## Films with (010) faces that contain nitrogen: ionisation energy, electron affinity and band gap

Here 11 films with (010) faces that contain nitrogen are compared by their ionisation energy, electron affinity and band gap, each value calculated with HSE06@PBE as implemented in GPAW 26.7.0. These values were computed on structures relaxed beforehand with PBE.

| crystal | crystal structure | film | ionisation energy (eV) | electron affinity (eV) | band gap (eV) |
|---|---|---|---|---|---|
| ZnGeN2(010) | Pna2_1 | 9.7 Å | 6.94 | 4.1 | 2.806 |
| AlGa2SbPN(010) | – | 7 Å, Sb at the surface | 5.56 | 3.4 | 2.169 |
| GeSnN2(010) | Ima2 | 7.8 Å | 5.02 | 3.1 | 1.908 |
| AlGa2N3(010) | Imm2 | 19.1 Å | 6.78 | 3.5 | 3.293 |
| AlGaIn2N4(010) | Cm | 6.7 Å | 6.22 | 4.3 | 1.946 |
| YAl3N4(010) | Cm | 6.6 Å | 5.23 | 2.1 | 3.112 |
| Ga2InN3(010) | Imm2 | 5.0 Å | 6.67 | 4.8 | 1.915 |
| GaAlN2(010) | Cm | 6.3 Å | 6.75 | 3.3 | 3.449 |
| TaNO(010) | P2_1/c | 5.1 Å | 4.11 | 2.3 | 1.795 |
| AlGa2AsPN(010) | – | 7 Å, As at the surface | 5.92 | 3.4 | 2.497 |
| AlBN2(010) | Cm | 6.7 Å | 5.86 | 2.7 | 3.170 |

At the top of the range stands ZnGeN2(010), with an ionisation energy of 6.94 eV. At the bottom stands TaNO(010), with 4.11 eV. As a rule, though not without exceptions, a larger electron affinity goes together with a higher ionisation energy in this table.

Compare AlGaIn2N4(010) with AlGa2N3(010). With 4.3 eV against 3.5 eV, AlGaIn2N4(010) has the larger electron affinity, and still its ionisation energy is lower: 6.22 eV against 6.78 eV. We find a further exception in Ga2InN3(010) and ZnGeN2(010). Although Ga2InN3(010) has the larger electron affinity of the two, 4.8 eV compared with 4.1 eV, its ionisation energy (6.67 eV) is lower than that of ZnGeN2(010) (6.94 eV). The 6 crystals that contain gallium have a mean ionisation energy of 6.32 eV. The others average 5.43 eV.